Data brief: Young's modulus, elastic constant C33 and elastic constant C13 of crystals that contain tantalum

The Young's modulus, elastic constant C33 and elastic constant C13 of 8 crystals that contain tantalum were computed at the MACE-MPA-0 level with MACE. The table below gives the results. Unlike the other columns, the mean atomic mass came from the formula rather than from the calculations.

| crystal | structure | Young's modulus (GPa) | C33 (GPa) | C13 (GPa) | mean atomic mass (u) |
|---|---|---|---|---|---|
| TiTaSi2 | P4/mmm | 191.67 | 360 | 10 | 71.2 |
| TaAlO4 | I-4m2 | 190.91 | 190 | 127 | 45.3 |
| Ta3Nb3Sn2 | R32 | 168.76 | 232 | 119 | 132.4 |
| Ta2CuW | P4/mmm | 207.85 | 288 | 161 | 152.3 |
| Ta3Nb3CN2 | P3m1 | 214.10 | 471 | 198 | 95.7 |
| ScTaO4 | I-4m2 | 149.77 | 190 | 116 | 48.3 |
| HfTaNbC3 | I4mm | 523.33 | 674 | 146 | 81.4 |
| TaW3 | P4_2/mmc | 227.37 | 401 | 165 | 183.1 |

The elastic constant C33 mostly rose with the Young's modulus across the table. TaAlO4 and Ta3Nb3Sn2 went against this tendency. TaAlO4 had the higher Young's modulus (190.91 GPa against 168.76 GPa), yet its elastic constant C33 (190 GPa) was lower than that of Ta3Nb3Sn2 (232 GPa). The 3 crystals that contain niobium had a mean elastic constant C33 of 459 GPa. The others had a mean of 286 GPa.